A table of maximum atomic spin moment and mean nearest-neighbour distance for single layers

The table below lists the maximum atomic spin moment and mean nearest-neighbour distance of 9 single layers, all calculated with PBE in GPAW.

\begin{tabular}{lrr}
\hline
crystal & max. spin moment of an atom (μB) & mean nearest-neighbour distance (Å) \\
\hline
FeBiSbTe4 & 3.1 & 2.94 \\
CoBiSbTe4 & 0.9 & 2.86 \\
MnBiSbSe4 & 4.2 & 2.78 \\
Co2ICl3 & 2.4 & 2.50 \\
ReW2Se3S3 & 0.5 & 2.44 \\
Cr2Br3Cl3 & 2.8 & 2.42 \\
FeCl3 & 3.8 & 2.41 \\
CrPCl & 2.3 & 2.37 \\
CrPS4 & 2.7 & 2.12 \\
\hline
\end{tabular}

Sorting the crystals by mean nearest-neighbour distance gives no clear ordering of the maximum atomic spin moment. Although the mean nearest-neighbour distance is almost identical for ReW2Se3S3 (2.44 Å) and FeCl3 (2.41 Å), the maximum atomic spin moment is 0.5 μB for the former and 3.8 μB for the latter.